The table lists 7 crystals that contain carbon together with their minimum direct gap, effective electron mass and density. All values were calculated with WC in SIESTA 5.4.2.

| crystal | structure | minimum direct gap (eV) | electron mass (mₑ) | density (g/cm³) |
|---|---|---|---|---|
| Ag2CO3 | P2_1/m | 1.190 | 0.77 | 6.3 |
| TiC | zinc blende | 0.364 | 0.50 | 3.8 |
| ZrSi5C6 | P3m1 | 0.899 | 0.72 | 3.7 |
| Na2PdC2 | P-3m1 | 0.870 | 0.22 | 3.2 |
| Na2Mg2CS | P4mm | 0.808 | 0.16 | 2.1 |
| Cu4SiCO6 | C2 | 1.597 | 0.92 | 3.9 |
| SnC2O6 | C2 | 2.824 | 0.67 | 4.5 |

The highest density in this set belongs to Ag2CO3, and the lowest density belongs to Na2Mg2CS. Their values are 6.3 g/cm³ and 2.1 g/cm³. On the whole, a higher density goes with a larger effective electron mass in this table. A few crystals may not follow this. The tendency does not hold everywhere. Take Ag2CO3 and Cu4SiCO6. The density of Ag2CO3 is 6.3 g/cm³ and that of Cu4SiCO6 is 3.9 g/cm³, so Ag2CO3 has the higher density. Even so, the effective electron mass of Ag2CO3 is smaller than that of Cu4SiCO6, 0.77 mₑ compared with 0.92 mₑ. It helps to look at a subset. Among the crystals, 3 contain oxygen. Their mean density is 4.9 g/cm³, against 3.2 g/cm³ for the remaining ones.